# Table of distance to the site's neighbours and change in volume per atom for indium-doped crystals that contain oxygen

The table holds the distance to the site's neighbours and change in volume per atom of 9 indium-doped crystals that contain oxygen. All values are my own calculations with MACE-MPA-0, run in MACE 0.3.16.

| crystal | crystal structure | defect | mean distance to neighbours (Å) | change in volume (%) |
|---|---|---|---|---|
| NiO | rock salt | In-doped, cell of 32 atoms | 2.17 | 2.31 |
| HfO2 | P4_2/nmc | In-doped, cell of 24 atoms | 2.15 | 2.64 |
| TiMn2SnO6 | R3 | In-doped, cell of 40 atoms | 2.20 | 0.96 |
| CaSiO3 | P-1 | In-doped, cell of 30 atoms | 2.04 | 5.34 |
| MgZn7O8 | P3m1 | In-doped, cell of 48 atoms | 2.10 | 1.51 |
| LaNbSi2O8 | I-4m2 | In-doped, cell of 48 atoms | 2.05 | 2.76 |
| ZrHfO4 | P2_1/m | In-doped, cell of 24 atoms | 2.28 | 2.11 |
| MgScGaO4 | R3m | In-doped, cell of 28 atoms | 2.09 | 3.07 |
| HfSnO4 | Cmmm | In-doped, +3% biaxial strain in the (001) plane, cell of 24 atoms | 2.20 | 0.87 |

In this set the change in volume per atom is smallest for In-doped HfSnO4 (0.87 %) and largest for In-doped CaSiO3 (5.34 %). Where the change in volume per atom is larger, the distance to the site's neighbours tends to be smaller, with some exceptions. In-doped NiO does not fit this: its change in volume per atom is larger than that of In-doped MgZn7O8 (2.31 % against 1.51 %), yet its distance to the site's neighbours is larger (2.17 Å against 2.10 Å).